Computed degree of spin polarisation near the Fermi level and net spin moment per atom for crystals of three elements

Below are 9 crystals of three elements with their degree of spin polarisation near the Fermi level and net spin moment per atom. The values come from calculations with SCAN, run in VASP. All calculations start from structures relaxed with PBE.

<table>
<tr><th>crystal</th><th>structure</th><th>degree of spin polarisation (%)</th><th>net moment per atom (μB)</th></tr>
<tr><td>AlCo2Cu2</td><td>I4/mmm</td><td>19</td><td>0.58</td></tr>
<tr><td>DyPdBi</td><td>half-Heusler</td><td>93</td><td>1.62</td></tr>
<tr><td>CoCu2Ag3</td><td>P4mm</td><td>49</td><td>0.30</td></tr>
<tr><td>TaCoMo</td><td>P3m1</td><td>1</td><td>0.74</td></tr>
<tr><td>CrWN2</td><td>P-6m2</td><td>75</td><td>0.46</td></tr>
<tr><td>TaCoRe</td><td>P3m1</td><td>37</td><td>0.72</td></tr>
<tr><td>FeCo2S4</td><td>C2/m</td><td>93</td><td>0.29</td></tr>
<tr><td>TiCoGe2</td><td>P4/mmm</td><td>4</td><td>0.17</td></tr>
<tr><td>AlCo2Ag</td><td>P-6m2</td><td>30</td><td>0.76</td></tr>
</table>

The degree of spin polarisation near the Fermi level and the net spin moment per atom show no clear relation here.